Results for films that contain oxygen: mean nearest-neighbour distance and surface energy

Listed in the table are the mean nearest-neighbour distance and surface energy of 11 films that contain oxygen, computed with rigid-ion Morse using the LAMMPS code.

```
crystal        crystal structure    film  mean nearest-neighbour distance (Å)  surface energy (J/m²)
Mg4ZnO5(100)                C2/m   4.3 Å                               1.9121                    3.0
SiGeO4(010)               Pmn2_1  17.3 Å                               1.8023                    2.1
SnO2(001)                   Pbcn  10.6 Å                               1.9945                    2.0
GeSnO4(010)               P2_1/c   5.0 Å                               1.8008                    2.0
MgTiO3(11-20)                R-3  10.2 Å                               1.8937                    1.8
ZrO2(001)               I4_1/amd   5.3 Å                               2.0870                    1.7
ZrSiO4(001)               I4_1/a   5.3 Å                               1.7127                    1.7
ZnO(110)             zinc blende   6.4 Å                               1.9131                    1.3
MgZnO2(11-20)                R3m   8.2 Å                               1.9306                    1.3
MgSiO3(100)                 C2/m  10.3 Å                               1.7570                    1.2
Cu2O(111)                  Pn-3m  12.5 Å                               1.8424                    0.7
```

The mean nearest-neighbour distance is largest for ZrO2(001) (2.0870 Å) and smallest for ZrSiO4(001) (1.7127 Å). If you compare the mean nearest-neighbour distance with the surface energy crystal by crystal, no clear trend appears.